## Calculated distance to the site's neighbours, gap between filled and empty levels and maximum atomic spin moment for vanadium-doped crystals

This page collects the calculated distance to the site's neighbours, gap between filled and empty levels and maximum atomic spin moment of 15 vanadium-doped crystals, obtained with r2SCAN in the unnamed code.

```
crystal      crystal structure                     defect  mean distance to neighbours (Å)  gap between filled and empty levels (eV)  max. spin moment of an atom (μB)
GeSn3O8                   C2/m  V-doped, cell of 48 atoms                           1.9500                                     1.212                             0.821
Zr2HfTiO8                I-42m  V-doped, cell of 60 atoms                           2.1060                                     1.350                             0.927
CdCuAgSiTe4                I-4  V-doped, cell of 40 atoms                           2.5927                                     0.098                             1.718
NiO                       R-3m  V-doped, cell of 52 atoms                           2.1179                                     0.216                             2.281
GeO2                    P3_121  V-doped, cell of 27 atoms                           1.7817                                     0.752                             0.791
BaSi2                     Pnma  V-doped, cell of 24 atoms                           2.6142                                     0.000                             2.501
MgCdSn2O6                   R3  V-doped, cell of 40 atoms                           1.9727                                     0.780                             0.786
W3MoO12                     P4  V-doped, cell of 32 atoms                           1.8144                                     0.000                             0.179
Ba2ZrO4                 I4/mmm  V-doped, cell of 35 atoms                           1.9752                                     1.120                             0.837
CaMoO4                  I4_1/a  V-doped, cell of 48 atoms                           1.7212                                     0.000                             0.206
SiO2                    P3_221  V-doped, cell of 27 atoms                           1.7730                                     0.768                             0.791
HfO2                  P4_2/nmc  V-doped, cell of 48 atoms                           1.8243                                     0.795                             0.818
GeTe                       R3m  V-doped, cell of 32 atoms                           2.9386                                     0.614                             2.748
CdTe                    P3_121  V-doped, cell of 24 atoms                           2.8978                                     0.787                             2.760
ZnAg2SnS4                I-42m  V-doped, cell of 32 atoms                           2.2396                                     0.516                             1.079
```

Maximum atomic spin moment and distance to the site's neighbours mostly rise together: a larger maximum atomic spin moment usually means a larger distance to the site's neighbours. One exception is V-doped SiO2 compared with V-doped W3MoO12: a larger maximum atomic spin moment (0.791 μB against 0.179 μB), but a smaller distance to the site's neighbours (1.7730 Å against 1.8144 Å). V-doped HfO2 also deviates. Its maximum atomic spin moment of 0.818 μB is larger than the 0.786 μB of V-doped MgCdSn2O6, but its distance to the site's neighbours of 1.8243 Å is smaller than the 1.9727 Å of V-doped MgCdSn2O6. The distance to the site's neighbours averages 2.8097 Å among the 3 crystals that contain tellurium and 1.9909 Å among the rest. V-doped GeTe tops the table in distance to the site's neighbours with 2.9386 Å, while V-doped CaMoO4 is at the bottom with 1.7212 Å.